# Density, formation energy and mean nearest-neighbour distance in crystals that contain sulfur

Calculations with MACE-MPA-0+D3(BJ), performed in MACE, provide the density, formation energy and mean nearest-neighbour distance of 9 crystals that contain sulfur, which are shown in the table. The mean atomic mass needs no calculation, since it is determined by the formula of each crystal.

| crystal | structure | mean atomic mass (u) | density (g/cm³) | formation energy (eV/atom) | mean nearest-neighbour distance (Å) |
|---|---|---|---|---|---|
| ZrHf3Se5S3 | P3m1 | 93.14 | 6.700 | -1.4965 | 2.6048 |
| CdHgS2 | F-43m | 94.28 | 6.088 | -0.4409 | 2.5505 |
| HfSnS4 | P3m1 | 70.91 | 5.386 | -1.1261 | 2.5560 |
| NaBiS2 | R-3m | 74.02 | 5.294 | -0.9000 | 2.8390 |
| In4TeSe2S | P3m1 | 97.11 | 5.290 | -0.4475 | 2.6750 |
| CuInS2 | I-42d | 60.62 | 4.774 | -0.5445 | 2.3462 |
| VSnS4 | P3m1 | 49.65 | 4.192 | -0.6452 | 2.4701 |
| MgAg2GeS4 | Ama2 | 55.11 | 4.158 | -0.5859 | 2.3214 |
| MgZnS2 | P3m1 | 38.45 | 3.051 | -1.1764 | 2.3576 |

Of all the entries, MgZnS2 shows the lowest density and ZrHf3Se5S3 the highest, with values of 3.051 g/cm³ and 6.700 g/cm³ respectively. As a rule, though not without exceptions, the crystals whose density is higher are also those whose mean atomic mass is higher.

A case that does not fit is that of ZrHf3Se5S3 and In4TeSe2S. The density is 6.700 g/cm³ for ZrHf3Se5S3 and 5.290 g/cm³ for In4TeSe2S, and the mean atomic mass is 93.14 u and 97.11 u, so the crystal with the higher density here has the lower mean atomic mass. Density depends on both atomic mass and volume per atom. For In4TeSe2S, the volume per atom of 30.5 Å³, compared with 23.1 Å³ for ZrHf3Se5S3, more than offsets its heavier atoms, so In4TeSe2S is the less dense crystal. Although HfSnS4 and In4TeSe2S are almost equal in density, at 5.386 g/cm³ and 5.290 g/cm³, their mean atomic mass differs markedly: 70.91 u against 97.11 u. Calculations of this kind do not show whether all of these crystals can be made, and some of them exist only on paper.